# Table of density, elastic constant C33, minimum optical phonon frequency and volume per atom for crystals that contain tin

The table lists 11 crystals that contain tin with their density, elastic constant C33, minimum optical phonon frequency and volume per atom. All values were calculated with MACE-MPA-0 in MACE.

```
crystal	structure	density (g/cm³)	C33 (GPa)	min. optical phonon at Γ (cm⁻¹)	volume per atom (Å³)
Ge2Sn5Pb3	R3m	6.4	54.7	16.1	35.2
ZnSnAsP	P3m1	4.8	79.3	60.9	24.9
CdSnP2	R3m	4.6	87.7	52.1	26.5
CuSnP2	I-42d	4.6	89.0	84.7	21.8
InAu9SnSb	P4mm	15.1	107.2	12.9	19.6
Si7Sn5	P3m1	4.2	129.3	34.1	26.3
YTaNi2Sn2	R3m	8.8	170.2	89.5	19.6
Ba3TaSn2O9	P4/mmm	7.3	191.1	-38.2	14.8
Si3GeSn2C4	R3m	4.9	260.8	58.8	14.9
SrAl2SnO6	R3	5.3	269.4	136.9	11.1
Sr3HfSn2O9	P4/mmm	6.5	292.6	39.8	14.0
```

The volume per atom reaches its maximum for Ge2Sn5Pb3 and its minimum for SrAl2SnO6. The two values are 35.2 Å³ and 11.1 Å³. The volume per atom and the elastic constant C33 tend to move in opposite directions. Where the volume per atom is larger, the elastic constant C33 is mostly lower. Si7Sn5 is an exception. Its volume per atom is larger than that of CuSnP2 (26.3 Å³ against 21.8 Å³). Yet its elastic constant C33, 129.3 GPa, is higher than that of CuSnP2, 89.0 GPa. By convention, imaginary phonon frequencies appear in the table with a negative sign. Such a frequency means that this form of the structure is not stable.